# Table of mean nearest-neighbour distance, minimum direct gap, electron affinity and ionisation energy for films with (001) faces

The following table gives the mean nearest-neighbour distance, minimum direct gap, electron affinity and ionisation energy of 9 films with (001) faces. The values are results of LDA calculations carried out in SIESTA 5.4.2.

```
crystal         crystal structure                     film  mean nearest-neighbour distance (Å)  minimum direct gap (eV)  electron affinity (eV)  ionisation energy (eV)
CaSO4(001)                   Cmcm                    7.0 Å                                 1.62                      6.5                   1.407                    7.20
TiO2(001)                    Pbcn                    9.8 Å                                 1.83                      2.5                   4.652                    7.15
Li2TiF6(001)             P4_2/mnm                   17.8 Å                                 1.87                      4.6                   3.644                    8.26
NbInO4(001)                  P2/c                    7.7 Å                                 1.92                      2.5                   4.287                    6.71
Zn3Hg2F10(001)                  –   8 Å, Hg at the surface                                 2.00                      2.5                   4.029                    6.50
MgZnO2(001)                     –  12 Å, Zn at the surface                                 2.04                      1.4                   4.416                    5.73
MgO(001)                rock salt                    8.5 Å                                 2.08                      4.0                   1.342                    5.35
SrF2(001)                    Pnma                    7.4 Å                                 2.36                      7.0                   0.371                    7.35
NaCl(001)                       –  14 Å, Na at the surface                                 2.71                      5.1                   1.486                    6.55
```

The electron affinity ranges from 0.371 eV for SrF2(001) to 4.652 eV for TiO2(001). On the whole, the minimum direct gap is smaller where the electron affinity is larger. A departure from this is found for NaCl(001) and MgO(001). Although the electron affinity of NaCl(001) is larger (1.486 eV versus 1.342 eV), its minimum direct gap is larger (5.1 eV versus 4.0 eV).